Maximum zone-centre phonon frequency without LO shift, minimum optical phonon frequency, formation energy and mean nearest-neighbour distance across crystals of four elements

This covers 13 crystals of four elements. For each one the table gives maximum zone-centre phonon frequency without LO shift, minimum optical phonon frequency, formation energy and mean nearest-neighbour distance, calculated with PET-MAD-S 1.6 in UPET.

| crystal | structure | max. phonon at Γ, no LO shift (cm⁻¹) | min. optical phonon at Γ (cm⁻¹) | formation energy (eV/atom) | mean nearest-neighbour distance (Å) |
|---|---|---|---|---|---|
| ScAl2GaN4 | P3m1 | 804.5 | 97.48 | -1.413 | 1.9246 |
| Si3Ge3PbC | Cm | 720.2 | 84.67 | 0.259 | 2.1559 |
| AlGa2SbN2 | P3m1 | 717.5 | 48.82 | -0.592 | 2.0564 |
| TiRuCN | R3m | 631.6 | 127.51 | -0.589 | 2.0106 |
| AlGaCu6F12 | R-3m | 606.2 | -104.10 | -1.894 | 1.9133 |
| Cd2Si2AsP3 | C2 | 467.0 | 63.60 | -0.258 | 2.3453 |
| TlCuSn2P4 | I-4 | 336.5 | 67.80 | -0.061 | 2.3936 |
| Cs4SnPBr3 | P-6m2 | 336.1 | -69.19 | -1.320 | 3.3659 |
| Al2GaInSb4 | Cm | 310.8 | 39.27 | -0.238 | 2.6813 |
| Mg2Cu2AsP | P-6m2 | 293.7 | -44.78 | -0.389 | 2.4864 |
| GeAs2Te2S2 | I-4m2 | 221.7 | -175.14 | 0.131 | 2.6919 |
| Ge4Sn3Te6Se | Cm | 179.2 | 27.63 | -0.151 | 2.8556 |
| Ba2Au2CS | P-6m2 | 174.1 | -176.69 | -0.311 | 2.7086 |

There is a rough inverse trend. A higher maximum zone-centre phonon frequency without LO shift mostly comes with a smaller mean nearest-neighbour distance. Si3Ge3PbC and AlGaCu6F12 go against this. Si3Ge3PbC has the higher maximum zone-centre phonon frequency without LO shift of the two (720.2 cm⁻¹ against 606.2 cm⁻¹), but its mean nearest-neighbour distance is larger: 2.1559 Å against 1.9133 Å. Compare TlCuSn2P4 and Cs4SnPBr3. Their maximum zone-centre phonon frequencies without LO shift are close, 336.5 cm⁻¹ and 336.1 cm⁻¹. Their mean nearest-neighbour distances, 2.3936 Å and 3.3659 Å, are clearly apart. The mean nearest-neighbour distance ranges from 1.9133 Å for AlGaCu6F12 to 3.3659 Å for Cs4SnPBr3. A minus sign in the phonon table marks an imaginary frequency. Where you see one, the structure is not stable as given.